We calculate the volume per atom and density of 7 crystals of space group I-42m that contain arsenic with HSE06, running VASP, and collect the results in this table. The mean atomic mass does not come from the calculations. It follows directly from the formula.

```
crystal     volume per atom (Å³)  density (g/cm³)  mean atomic mass (u)
MgGa2SiAs4                  23.1              4.4                  61.4
MgIn2SnAs4                  28.0              5.0                  84.0
Ga2CdSiAs4                  23.4              5.1                  72.5
In2CdSiAs4                  26.1              5.3                  83.7
Ga2CdGeAs4                  24.1              5.4                  78.0
Ga2CdSnAs4                  25.5              5.5                  83.8
Ga2CdPbAs4                  26.1              6.0                  94.8
```

At 28.0 Å³, the volume per atom of MgIn2SnAs4 is the largest in the table. MgGa2SiAs4 sits at the other end with 23.1 Å³. A higher mean atomic mass generally goes with a larger volume per atom in this table. Ga2CdSnAs4 and In2CdSiAs4 run against this tendency: Ga2CdSnAs4 has the higher mean atomic mass (83.8 u against 83.7 u), yet its volume per atom is smaller (25.5 Å³ against 26.1 Å³).